# Calculated values of band gap, density and volume per atom across crystals that contain osmium

The table below collects the band gap, density and volume per atom for 7 crystals that contain osmium. Every value comes from a vdW-DF-cx calculation carried out in SIESTA.

| crystal | structure | band gap (eV) | density (g/cm³) | volume per atom (Å³) |
|---|---|---|---|---|
| HfOs | CsCl type | 0.00 | 18.13 | 16.88 |
| ZrOs | CsCl type | 0.00 | 13.54 | 17.25 |
| TiOs | CsCl type | 0.00 | 13.66 | 14.47 |
| OsSnS | Pmn2_1 | 0.50 | 10.31 | 18.31 |
| OsSe2 | Pa-3 | 0.00 | 10.54 | 18.28 |
| Ga3Os | P4_2/mnm | 0.66 | 9.16 | 18.11 |
| OsSnSe | Pmn2_1 | 0.59 | 10.68 | 20.10 |

The band gaps and densities in the table broadly move in opposite directions, so that a crystal with a larger band gap usually has a lower density. Set against OsSnS, OsSnSe breaks the pattern: with 0.59 eV its band gap is larger than the 0.50 eV of OsSnS, but with 10.68 g/cm³ its density is higher than the 10.31 g/cm³ of OsSnS. The density ranges from 9.16 g/cm³ for Ga3Os up to 18.13 g/cm³ for HfOs. In the series TiOs 13.66 g/cm³, ZrOs 13.54 g/cm³, HfOs 18.13 g/cm³, where only one element changes as it moves down its group, the density does not change in one direction throughout.